# Calculated band gaps of crystals of three elements

This table gives calculated band gaps for 13 crystals of three elements. The method is PBE+D3(BJ), and the calculations were done in VASP 6.6.1. The structures come from an earlier relaxation with PBEsol. The mean atomic mass is taken from the formula of each crystal. It is not a result of the calculations.

| crystal | mean atomic mass (u) | band gap (eV) |
|---|---|---|
| GeSn2Pb3 (Imm2) | 155 | 0.00 |
| AuSn2Sb2 (Aea2) | 136 | 0.00 |
| GePb3C2 (Imm2) | 120 | 0.00 |
| Cd3Te2Se (I-4m2) | 112 | 0.62 |
| MgCd3Te4 (Cm) | 109 | 1.16 |
| Cd5HgSe6 (P-3m1) | 103 | 0.00 |
| GaIn2As3 (Imm2) | 87 | 0.00 |
| GeSnSe4 (I-4) | 85 | 1.23 |
| Zn4CuAs3 (P-6m2) | 69 | 0.00 |
| AlGa2As3 (Cc) | 65 | 0.91 |
| MgGeO3 (Cmcm) | 29 | 2.81 |
| Si2GeO6 (C222) | 25 | 4.64 |
| Si5GeN8 (I-4) | 23 | 3.67 |

In most pairs of crystals, the one with the larger band gap has the lower mean atomic mass. Compare MgCd3Te4 with Zn4CuAs3. With 1.16 eV against 0.00 eV, MgCd3Te4 has the larger band gap. Its mean atomic mass, however, is higher, at 109 u against 69 u. The tendency also fails for Cd3Te2Se and GaIn2As3. With 0.62 eV against 0.00 eV, Cd3Te2Se has the larger band gap, but its mean atomic mass is higher: 112 u compared with 87 u for GaIn2As3. The mean band gap is 2.06 eV for the 6 crystals that contain germanium and 0.38 eV for all others.